**Calculated change in volume per atom, distance to the site's neighbours and substitution energy of carbon-doped crystals that contain phosphorus**

The table below lists the change in volume per atom, distance to the site's neighbours and substitution energy of 11 carbon-doped crystals that contain phosphorus, as calculated with MACE-MPA-0 in MACE.

```json
[
  {"crystal": "B3PN2", "crystal structure": "P3m1", "defect": "C-doped, cell of 24 atoms", "change in volume (%)": 1.8, "mean distance to neighbours (Å)": 1.6271, "substitution energy (eV)": 1.58},
  {"crystal": "Al4PN3", "crystal structure": "Pm", "defect": "C-doped, +1.5% biaxial strain in the (001) plane, cell of 32 atoms", "change in volume (%)": 0.1, "mean distance to neighbours (Å)": 1.9772, "substitution energy (eV)": 2.80},
  {"crystal": "AlGaPN", "crystal structure": "Pm", "defect": "C-doped, cell of 32 atoms", "change in volume (%)": -0.3, "mean distance to neighbours (Å)": 2.0133, "substitution energy (eV)": 2.00},
  {"crystal": "Ga2PN", "crystal structure": "R3m", "defect": "C-doped, cell of 28 atoms", "change in volume (%)": -0.3, "mean distance to neighbours (Å)": 2.0397, "substitution energy (eV)": 1.41},
  {"crystal": "BaLiP", "crystal structure": "P-62m", "defect": "C-doped, cell of 27 atoms", "change in volume (%)": -0.5, "mean distance to neighbours (Å)": 3.1012, "substitution energy (eV)": 4.22},
  {"crystal": "Li4Zn4As3P", "crystal structure": "P-43m", "defect": "C-doped, cell of 48 atoms", "change in volume (%)": -1.8, "mean distance to neighbours (Å)": 2.3002, "substitution energy (eV)": 3.54},
  {"crystal": "In6SbAs2P3", "crystal structure": "P31m", "defect": "C-doped, cell of 36 atoms", "change in volume (%)": -2.2, "mean distance to neighbours (Å)": 2.2725, "substitution energy (eV)": 2.82},
  {"crystal": "GaAlP2", "crystal structure": "P3m1", "defect": "C-doped, cell of 36 atoms", "change in volume (%)": -2.5, "mean distance to neighbours (Å)": 2.0173, "substitution energy (eV)": 1.72},
  {"crystal": "Ga2AsP", "crystal structure": "P-4m2", "defect": "C-doped, cell of 32 atoms", "change in volume (%)": -2.6, "mean distance to neighbours (Å)": 2.0626, "substitution energy (eV)": 2.56},
  {"crystal": "Al4Ga4As3P5", "crystal structure": "Cm", "defect": "C-doped, cell of 32 atoms", "change in volume (%)": -2.8, "mean distance to neighbours (Å)": 2.0646, "substitution energy (eV)": 2.34},
  {"crystal": "Al4AsP3", "crystal structure": "R3m", "defect": "C-doped, cell of 32 atoms", "change in volume (%)": -3.6, "mean distance to neighbours (Å)": 2.0085, "substitution energy (eV)": 1.44}
]
```

The highest substitution energy in this set belongs to C-doped BaLiP (4.22 eV), and the lowest substitution energy belongs to C-doped Ga2PN (1.41 eV). Across the table, crystals with a higher substitution energy mostly have a larger distance to the site's neighbours as well, although the link is not strict. Not every pair fits the tendency. The substitution energy of C-doped Al4PN3 (2.80 eV) is higher than that of C-doped Ga2PN (1.41 eV), but the distance to the site's neighbours of C-doped Al4PN3, 1.9772 Å, is smaller than the 2.0397 Å found for C-doped Ga2PN.